The table lists the maximum zone-centre phonon frequency without LO shift and shear modulus of 14 crystals of space group Fmmm that contain tungsten, calculated with PET-OMAD-S in UPET.

| crystal | max. phonon at Γ, no LO shift (cm⁻¹) | shear modulus (GPa) |
|---|---|---|
| VW2Si6 | 433 | 159 |
| W2MoSi6 | 422 | 166 |
| TaW2Si6 | 402 | 152 |
| NbW2Si6 | 397 | 148 |
| AlW6 | 344 | 102 |
| Mg3W2 | 281 | 54 |
| VW4 | 271 | 107 |
| VW2 | 268 | 96 |
| TiW6 | 244 | 96 |
| Ta2WMo2 | 224 | 72 |
| Nb2W3 | 205 | 78 |
| TaW6 | 203 | 107 |
| Nb3W2 | 198 | 57 |
| TaW2 | 180 | 90 |

The highest shear modulus in the table was found for W2MoSi6, at 166 GPa, and the lowest for Mg3W2, at 54 GPa. The data showed a general tendency for the shear modulus to be higher where the maximum zone-centre phonon frequency without LO shift was higher. Against this tendency, the maximum zone-centre phonon frequency without LO shift of Mg3W2 (281 cm⁻¹) exceeded that of TaW6 (203 cm⁻¹), while the shear modulus of Mg3W2, at 54 GPa, was lower than that of TaW6, at 107 GPa. In the series VW2Si6 159 GPa, NbW2Si6 148 GPa, TaW2Si6 152 GPa, where only one element changed down its group, the shear modulus rose at some steps and fell at others. The mean shear modulus was 156 GPa among the 4 crystals that contain silicon and 86 GPa among the others.